## Computed elastic constant C44 and transverse speed of sound of crystals that contain mercury

The table lists elastic constant C44 and transverse speed of sound for 7 crystals that contain mercury, calculated at the Stillinger-Weber level with LAMMPS.

```
crystal     structure  C44 (GPa)  transverse speed of sound (km/s)
ZnHg2Te3         P3m1      13.20                              1.48
Hg3Te2S          P3m1      14.79                              1.41
Hg3TeSe2       P6_3mc      15.29                              1.42
Zn3HgTe4         P3m1      15.73                              1.71
Hg3SeS2          P31m      20.08                              1.68
HgS       zinc blende      29.37                              1.77
Cd3HgSe4        P-43m      32.26                              2.09
```

The transverse speed of sound ranges from 1.41 km/s for Hg3Te2S to 2.09 km/s for Cd3HgSe4. A higher elastic constant C44 tends to go with a higher transverse speed of sound. The trend does not hold for Hg3Te2S and ZnHg2Te3: with a higher elastic constant C44 (14.79 GPa against 13.20 GPa), Hg3Te2S has a lower transverse speed of sound (1.41 km/s against 1.48 km/s). Crystals that contain tellurium (4 in total) average 1.50 km/s in transverse speed of sound, the others 1.85 km/s.